**Boron-doped crystals: maximum gap near the Fermi level, distance to the site's neighbours and maximum atomic spin moment**

Listed here are 10 boron-doped crystals with their maximum gap near the Fermi level, distance to the site's neighbours and maximum atomic spin moment, as calculated with PBEsol in the unnamed plane-wave code.

```
crystal	crystal structure	defect	max. gap near the Fermi level (eV)	mean distance to neighbours (Å)	max. spin moment of an atom (μB)
MgSiO3	C2/c	B-doped, cell of 40 atoms	4.545	1.5032	0.441
CO2	P3_121	B-doped, cell of 54 atoms	6.148	1.4563	0.067
MgSiN2	Pna2_1	B-doped, cell of 32 atoms	3.821	1.6068	0.147
CaZnC2O6	R-3	B-doped, cell of 40 atoms	3.986	1.3688	0.126
Mg2SiO4	Cmc2_1	B-doped, cell of 42 atoms	3.661	2.0479	0.513
GeS2	Fdd2	B-doped, cell of 36 atoms	2.090	1.9187	0.155
Si3GeO8	C2	B-doped, cell of 48 atoms	4.428	1.4631	0.200
ZnSiO3	R-3	B-doped, cell of 40 atoms	3.425	2.0435	0.182
MgZnSiO4	Imma	B-doped, cell of 56 atoms	2.858	1.8548	0.082
SiGeN2O	P2_1	B-doped, cell of 30 atoms	3.469	1.5489	0.218
```

I find the largest maximum gap near the Fermi level for B-doped CO2 and the smallest for B-doped GeS2, at 6.148 eV and 2.090 eV respectively. I see a general tendency for the distance to the site's neighbours to be smaller in crystals whose maximum gap near the Fermi level is larger. The tendency does not hold for B-doped Mg2SiO4 and B-doped MgZnSiO4: with 3.661 eV the maximum gap near the Fermi level of B-doped Mg2SiO4 is larger than the 2.858 eV of B-doped MgZnSiO4, while the distance to the site's neighbours of B-doped Mg2SiO4, 2.0479 Å, is larger than that of B-doped MgZnSiO4, 1.8548 Å. B-doped ZnSiO3 and B-doped SiGeN2O have nearly the same maximum gap near the Fermi level, 3.425 eV and 3.469 eV, but clearly different distances to the site's neighbours: 2.0435 Å and 1.5489 Å.